**Outward shift of the neighbours, maximum shift of a host atom and gap between filled and empty levels for point defects in crystals that contain carbon**

The table below lists the outward shift of the neighbours, maximum shift of a host atom and gap between filled and empty levels of 8 point defects in crystals that contain carbon, calculated with GFN1-xTB in tblite 0.8.0.

```
crystal   crystal structure                                                                defect  mean outward shift of neighbours (Å)  max. shift of a host atom (Å)  gap between filled and empty levels (eV)
GeSiC2                P-4m2                                   Ge-on-Si antisite, cell of 32 atoms                                 0.073                            0.1                                     2.317
Si3Ge2C5               P3m1                      C-on-Ge antisite (site 1 of 2), cell of 40 atoms                                -0.323                            0.4                                     1.999
Si7SnC8                  Pm                      C-on-Si antisite (site 5 of 7), cell of 32 atoms                                -0.248                            0.3                                     1.915
SiC                   I-4m2  C vacancy, −1.2% biaxial strain in the (001) plane, cell of 31 atoms                                -0.145                            0.3                                     1.069
Si3C5                 P-43m                             C vacancy (next to 1 C), cell of 31 atoms                                 0.073                            0.2                                     0.533
Si4SnC5                 R3m                             C vacancy (site 4 of 5), cell of 29 atoms                                -0.166                            0.4                                     0.400
Si5SnC6                  Pm                             C vacancy (site 5 of 6), cell of 23 atoms                                -0.173                            0.3                                     0.000
GeC                    P3m1                             C vacancy (site 3 of 5), cell of 29 atoms                                -0.084                            0.1                                     0.000
```

In this set of crystals, the gap between filled and empty levels does not follow the outward shift of the neighbours in any clear way.